## Substitution energy, gap between filled and empty levels, distance to the site's neighbours and maximum atomic spin moment calculated for point defects in crystals that contain chlorine

The following table gives the substitution energy, gap between filled and empty levels, distance to the site's neighbours and maximum atomic spin moment of 11 point defects in crystals that contain chlorine, as calculated in GPAW with PBE.

| crystal | crystal structure | defect | substitution energy (eV) | gap between filled and empty levels (eV) | mean distance to neighbours (Å) | max. spin moment of an atom (μB) |
|---|---|---|---|---|---|---|
| AlCl3 | – | Cd-doped, sheet, cell of 32 atoms | 3.8 | 0.0 | 2.5975 | 0.05 |
| Li5CuCl6 | P3m1 | Cd-doped, cell of 36 atoms | 3.5 | 0.1 | 2.8111 | 0.24 |
| Li4BrCl3 | Cmmm | S-doped, cell of 32 atoms | 3.1 | 0.5 | 2.5677 | 0.38 |
| Rb3BrCl2 | P-6m2 | Se-doped, cell of 24 atoms | 2.9 | 0.0 | 3.4954 | 0.35 |
| Li3BrCl2 | P3m1 | S-doped, cell of 48 atoms | 2.9 | 0.0 | 2.4623 | 0.41 |
| Mg2ZnCl6 | – | S-doped, sheet, cell of 27 atoms | 2.6 | 0.6 | 2.4238 | 0.40 |
| Na4AgCl5 | Immm | Se-doped, cell of 30 atoms | 2.3 | 0.2 | 2.8815 | 0.19 |
| K2PtCl4 | P4/mmm | S-doped, cell of 28 atoms | 1.9 | 0.3 | 2.2229 | 0.30 |
| Cs2PbCl6 | Fm-3m | Ga-doped, cell of 36 atoms | 0.1 | 0.0 | 2.3920 | 0.07 |
| Cs2SnCl6 | Fm-3m | Al-doped, cell of 36 atoms | -0.2 | 0.0 | 2.3373 | 0.07 |
| CrCl3 | – | Ti-doped, sheet, cell of 32 atoms | -1.8 | 0.3 | 2.4158 | 2.76 |

The largest distance to the site's neighbours in the table belongs to Se-doped Rb3BrCl2 (3.4954 Å), and the smallest belongs to S-doped K2PtCl4 (2.2229 Å). In most cases, a higher substitution energy goes together with a larger distance to the site's neighbours. One exception: Cd-doped AlCl3 has a higher substitution energy than Se-doped Rb3BrCl2 (3.8 eV against 2.9 eV), while the distance to the site's neighbours of Cd-doped AlCl3 is smaller (2.5975 Å against 3.4954 Å). A further exception appears for S-doped Li4BrCl3 and Se-doped Na4AgCl5. Although the substitution energy of S-doped Li4BrCl3 (3.1 eV) is higher than that of Se-doped Na4AgCl5 (2.3 eV), the distance to the site's neighbours of S-doped Li4BrCl3, 2.5677 Å, is smaller than the 2.8815 Å found for Se-doped Na4AgCl5. Averaged over the 3 crystals that contain bromine, the distance to the site's neighbours is 2.8418 Å, compared with 2.5102 Å for the rest. Each defect is neutral, and the pure elements serve as the source and sink for the atoms exchanged.